Computed band gap, surface energy and ionisation energy for films that contain tellurium

We calculated the band gap, surface energy and ionisation energy of 7 films that contain tellurium with PBE in VASP 6.6.1. The table collects the results.

| crystal | crystal structure | film | band gap (eV) | surface energy (J/m²) | ionisation energy (eV) |
|---|---|---|---|---|---|
| ZnCdTeSe(11-20) | R3m | 6.6 Å | 1.5 | 0.269 | 5.47 |
| Mg2Cd2TeSe3(11-20) | P3m1 | 8.8 Å | 1.9 | 0.259 | 5.87 |
| PtTe2(10-10) | CdI2 type | 3.5 Å | 0.4 | 0.250 | 4.84 |
| ZnTe(110) | zinc blende | 13.1 Å | 1.5 | 0.243 | 5.19 |
| Ge5Te4S(010) | Cm | 8.3 Å | 0.8 | 0.205 | 4.82 |
| Cd4HgTe5(100) | Imm2 | 9.4 Å | 1.2 | 0.179 | 5.25 |
| Ge2Sb2Te5(010) | Cm | 12.2 Å | 0.5 | 0.113 | 4.58 |

A higher surface energy mostly goes with a higher ionisation energy. Against this tendency, PtTe2(10-10) has a higher surface energy than Cd4HgTe5(100) (0.250 J/m² and 0.179 J/m²) and still a lower ionisation energy (4.84 eV and 5.25 eV). ZnCdTeSe(11-20) has the highest surface energy in the table (0.269 J/m²), and Ge2Sb2Te5(010) has the lowest surface energy (0.113 J/m²).